## Formation energy and density of crystals that contain phosphorus

Below are the formation energy and density of 8 crystals that contain phosphorus. The values are results of MS2 calculations carried out with GPAW 26.7.0.

\begin{tabular}{lrr}
\hline
crystal & formation energy (eV/atom) & density (g/cm³) \\
\hline
Al2PN (R3m) & -0.7486 & 2.73 \\
Al2GaP3 (I-4m2) & -0.6513 & 2.91 \\
Al2GaAsP2 (Imm2) & -0.6054 & 3.38 \\
GaAlP2 (I-42d) & -0.5908 & 3.19 \\
MoP (NiAs type) & -0.5442 & 7.32 \\
GaP (R-3m) & -0.2766 & 4.03 \\
GaB2P3 (I-4m2) & -0.2761 & 3.57 \\
GaIn2BP4 (P-4m2) & -0.0741 & 4.42 \\
\hline
\end{tabular}

With -0.0741 eV/atom, GaIn2BP4 has the highest formation energy in the table, while Al2PN has the lowest, -0.7486 eV/atom. The density and the formation energy tend to increase together: crystals with a higher density mostly have a higher formation energy. MoP has a higher density than GaB2P3 (7.32 g/cm³ against 3.57 g/cm³), but its formation energy is lower (-0.5442 eV/atom against -0.2761 eV/atom). The 4 crystals that contain aluminium have a mean formation energy of -0.6490 eV/atom. For the others, the mean is -0.2928 eV/atom.